Volume per atom and density of crystals with the fluorite structure

We ran PBEsol+D4 calculations in VASP 6.6.1 for 8 crystals with the fluorite structure. The table shows the resulting volume per atom and density. The mean atomic mass follows directly from each formula.

```
crystal  volume per atom (Å³)  density (g/cm³)  mean atomic mass (u)
PbF2                    16.90              8.0                  81.7
PbO2                    12.48             10.6                  79.7
HfO2                    10.46             11.1                  70.2
SrCl2                   27.10              3.2                  52.8
SnO2                    10.86              7.7                  50.2
CdF2                    12.94              6.4                  50.1
NiSi2                   12.85              4.9                  38.3
MgH2                     8.64              1.7                   8.8
```

On the whole, the density is higher in crystals whose mean atomic mass is higher. PbF2 breaks the pattern when set beside HfO2. Its mean atomic mass is higher (81.7 u against 70.2 u). Its density, however, is lower (8.0 g/cm³ against 11.1 g/cm³).

Why is PbF2 less dense than HfO2 when its atoms are heavier? Its atoms take up more room. The volume per atom is 16.90 Å³ for PbF2 and 10.46 Å³ for HfO2. Since density is mass over volume per atom, that is the full explanation. The comparison of SrCl2 with CdF2 gives one more exception. Here SrCl2 has the higher mean atomic mass of the two, at 52.8 u compared with 50.1 u. But SrCl2 has a lower density, at 3.2 g/cm³ compared with 6.4 g/cm³ for CdF2. Density is the mean atomic mass divided by the volume per atom. For SrCl2, the mean atomic mass is larger than for CdF2. But the volume per atom is also larger: 27.10 Å³ against 12.94 Å³. That difference in volume is why SrCl2 ends up less dense. The mean density is 9.8 g/cm³ for the 3 crystals that contain oxygen. It is 4.8 g/cm³ for all other entries.